The table below lists the mean nearest-neighbour distance and effective hole mass of 12 crystals that contain caesium, calculated with r2SCAN in GPAW.

<table>
<tr><th>crystal</th><th>mean nearest-neighbour distance (Å)</th><th>hole mass (mₑ)</th></tr>
<tr><td>CsSnI2Cl (P4/mmm)</td><td>3.1957</td><td>0.05</td></tr>
<tr><td>CsSnBr2Cl (P4/mmm)</td><td>3.0823</td><td>0.07</td></tr>
<tr><td>Cs2SnPbBrCl5 (I4mm)</td><td>3.0220</td><td>0.15</td></tr>
<tr><td>CsNa2Sb (Heusler)</td><td>3.4949</td><td>0.29</td></tr>
<tr><td>CsGeI2Br (Pmmm)</td><td>3.1190</td><td>0.32</td></tr>
<tr><td>CsTlBr3 (Fm-3m)</td><td>3.0730</td><td>0.53</td></tr>
<tr><td>CsAu3Se2 (P-3m1)</td><td>2.6894</td><td>0.59</td></tr>
<tr><td>CsKNaAlH6 (F-43m)</td><td>2.0788</td><td>1.13</td></tr>
<tr><td>CsNaCl2 (R-3m)</td><td>3.0371</td><td>1.36</td></tr>
<tr><td>CsICl2 (R-3m)</td><td>2.8387</td><td>1.48</td></tr>
<tr><td>Cs2GeH6 (Fm-3m)</td><td>1.9994</td><td>1.59</td></tr>
<tr><td>CsF (rock salt)</td><td>3.0147</td><td>2.00</td></tr>
</table>

As a tendency, a larger effective hole mass went with a smaller mean nearest-neighbour distance in this table. CsF and CsKNaAlH6 went against the tendency. The effective hole mass was larger for CsF (2.00 mₑ) than for CsKNaAlH6 (1.13 mₑ), while the mean nearest-neighbour distance of CsF (3.0147 Å) was larger than that of CsKNaAlH6 (2.0788 Å).

We saw the same kind of deviation for CsNa2Sb and CsSnBr2Cl. Here CsNa2Sb showed the larger effective hole mass (0.29 mₑ, compared with 0.07 mₑ for CsSnBr2Cl), but the mean nearest-neighbour distance computed for CsNa2Sb, 3.4949 Å, was larger than the 3.0823 Å computed for CsSnBr2Cl. The mean nearest-neighbour distance was largest for CsNa2Sb (3.4949 Å) and smallest for Cs2GeH6 (1.9994 Å).